### Calculated band gap and formation energy for crystals that contain yttrium

Using Quantum ESPRESSO, the band gap and formation energy of the 9 crystals that contain yttrium collected in this table were computed with LDA.

```
crystal   structure  band gap (eV)  formation energy (eV/atom)
LaYO3          C2/m          3.755                     -3.8225
YAlO3          P3m1          3.062                     -3.3797
LiYS2O8        Amm2          4.960                     -2.4160
YSc6AlN8         Pm          0.000                     -2.1234
YAgS2O8        Amm2          2.768                     -2.0684
YCuS2O8        Amm2          2.154                     -2.0488
YAuS2O8        Amm2          1.573                     -1.9055
YScInN3        C2/m          0.907                     -1.4316
KYAl8          C2/m          0.000                     -0.1220
```

There is a general tendency for the band gap to be smaller where the formation energy is higher. One deviation concerns YAuS2O8 and YSc6AlN8, where the formation energy is higher for YAuS2O8 (-1.9055 eV/atom, compared with -2.1234 eV/atom for YSc6AlN8) but the band gap of YAuS2O8 (1.573 eV) is larger than that of YSc6AlN8 (0.000 eV). Whether each of these crystals can actually be made is not shown by such calculations. Some are known only on paper.